We calculate the volume per atom, bulk modulus, elastic constant C11 and Young's modulus of 15 crystals that contain yttrium with PET-OMAD-S, using UPET 0.3.1, and collect the results in the table below.

<table>
<tr><th>crystal</th><th>structure</th><th>volume per atom (Å³)</th><th>bulk modulus (GPa)</th><th>C11 (GPa)</th><th>Young's modulus (GPa)</th></tr>
<tr><td>YAl</td><td>CsCl type</td><td>22.62</td><td>61</td><td>81</td><td>90.68</td></tr>
<tr><td>Y3Sc2InSb6</td><td>P3m1</td><td>27.15</td><td>62</td><td>97</td><td>70.00</td></tr>
<tr><td>YAu2Sn</td><td>Heusler</td><td>20.76</td><td>96</td><td>100</td><td>42.54</td></tr>
<tr><td>Y4GaPd4Bi</td><td>P4/m</td><td>21.21</td><td>87</td><td>122</td><td>83.80</td></tr>
<tr><td>YAl2InAs4</td><td>P4/mmm</td><td>21.13</td><td>78</td><td>129</td><td>87.65</td></tr>
<tr><td>Y6GaPbB2</td><td>P4/mmm</td><td>24.29</td><td>62</td><td>129</td><td>107.95</td></tr>
<tr><td>Y6AlInN8</td><td>P-42m</td><td>16.50</td><td>122</td><td>161</td><td>90.69</td></tr>
<tr><td>YPtSb</td><td>half-Heusler</td><td>23.23</td><td>105</td><td>170</td><td>134.71</td></tr>
<tr><td>Y3Al2InN6</td><td>P3m1</td><td>14.95</td><td>130</td><td>191</td><td>93.42</td></tr>
<tr><td>YRh2</td><td>cubic Laves</td><td>17.15</td><td>162</td><td>232</td><td>179.94</td></tr>
<tr><td>YScAl2Ga4N8</td><td>I-4m2</td><td>12.25</td><td>164</td><td>254</td><td>162.15</td></tr>
<tr><td>Y3InN4</td><td>I4/mmm</td><td>13.94</td><td>156</td><td>300</td><td>249.23</td></tr>
<tr><td>YInN2</td><td>P4/mmm</td><td>13.56</td><td>162</td><td>312</td><td>253.60</td></tr>
<tr><td>YAlGaN3</td><td>P3m1</td><td>10.63</td><td>200</td><td>356</td><td>192.87</td></tr>
<tr><td>YZrN2</td><td>R-3m</td><td>12.82</td><td>191</td><td>373</td><td>341.87</td></tr>
</table>

The bulk modulus spans from 61 GPa for YAl to 200 GPa for YAlGaN3. The table shows a tendency for the elastic constant C11 to increase with the bulk modulus. YAu2Sn departs from this tendency. Its bulk modulus is higher than that of Y6GaPbB2 (96 GPa against 62 GPa), but its elastic constant C11 is lower (100 GPa against 129 GPa). For the 7 crystals that contain nitrogen, the mean bulk modulus is 161 GPa, compared with 89 GPa for the rest. We do not establish here that all of these crystals can be made. Some of them exist only on paper.